# The volume per atom and density of states near the Fermi level of crystals of space group Fmmm

The table below gives the volume per atom and density of states near the Fermi level of 14 crystals of space group Fmmm. All values come from PBEsol calculations carried out in VASP.

```
crystal  volume per atom (Å³)  DOS within 0.2 eV of the Fermi level (states/eV per atom)
Ta2Ag                   17.25                                                        0.7
Nb2Ag                   17.05                                                        0.7
Nb2Mo5                  15.88                                                        0.5
TiW6                    15.69                                                        0.6
Cr2Mo5                  14.26                                                        0.7
Ta2WMo2                 16.26                                                        0.5
Ta3Mo2                  16.64                                                        0.8
ReW2                    15.36                                                        0.8
Ta2W3                   16.39                                                        0.6
Hf2W                    19.05                                                        1.4
SiC                     11.26                                                        0.3
Ti4Si3C                 13.42                                                        0.6
Mn2Cr                   10.71                                                        1.6
Al2Ge3                  17.39                                                        0.5
```

Hf2W shows the largest volume per atom in the table (19.05 Å³), while Mn2Cr shows the smallest (10.71 Å³). In this table the density of states near the Fermi level and the volume per atom show no clear relation.